Ionisation energy and minimum direct gap of films that contain aluminium from calculation

This table holds calculated values, not measured ones: the ionisation energy and minimum direct gap of 14 films that contain aluminium, obtained with PBE+D3(BJ) in VASP. For the structures themselves I relied on a prior relaxation with PBE.

| crystal | crystal structure | film | ionisation energy (eV) | minimum direct gap (eV) |
|---|---|---|---|---|
| Al2O3(0001) | R-3c | 6.6 Å | 6.9 | 4.9 |
| GaAlN2(010) | Cm | 7.9 Å | 5.7 | 2.1 |
| Al2InP3(010) | – | 12 Å, P at the surface | 5.5 | 1.7 |
| Al2AsP(11-20) | P3m1 | 11.9 Å | 5.5 | 1.7 |
| GaAlAs2(11-20) | R3m | 4.1 Å | 5.4 | 1.8 |
| AlAs(10-10) | wurtzite | 10.5 Å | 5.3 | 1.7 |
| AlBiO3(11-20) | R3c | 8.1 Å | 5.3 | 2.9 |
| InAlN2(100) | Pna2_1 | 14.4 Å | 5.2 | 1.1 |
| AlGa2SbAs2(11-20) | P3m1 | 4.2 Å | 5.2 | 1.5 |
| Al2Ga2InAs5(010) | Cm | 8.2 Å | 5.1 | 1.1 |
| AlN(10-10) | P6_3/mmc | 5.7 Å | 5.1 | 1.8 |
| AlBAs2(11-20) | R3m | 9.3 Å | 4.9 | 0.9 |
| AlGa2Sb2As(010) | Imm2 | 4.3 Å | 4.9 | 1.1 |
| AlCuH4(100) | Cmmm | 5.9 Å | 4.7 | 0.8 |

Of all the crystals here, Al2O3(0001) has the largest minimum direct gap (4.9 eV), while AlCuH4(100) has the smallest (0.8 eV). Crystals with a higher ionisation energy mostly have a larger minimum direct gap as well. Compare Al2InP3(010) with AlBiO3(11-20). Although Al2InP3(010) has the higher ionisation energy, 5.5 eV against 5.3 eV, its minimum direct gap of 1.7 eV is smaller than that of AlBiO3(11-20), 2.9 eV.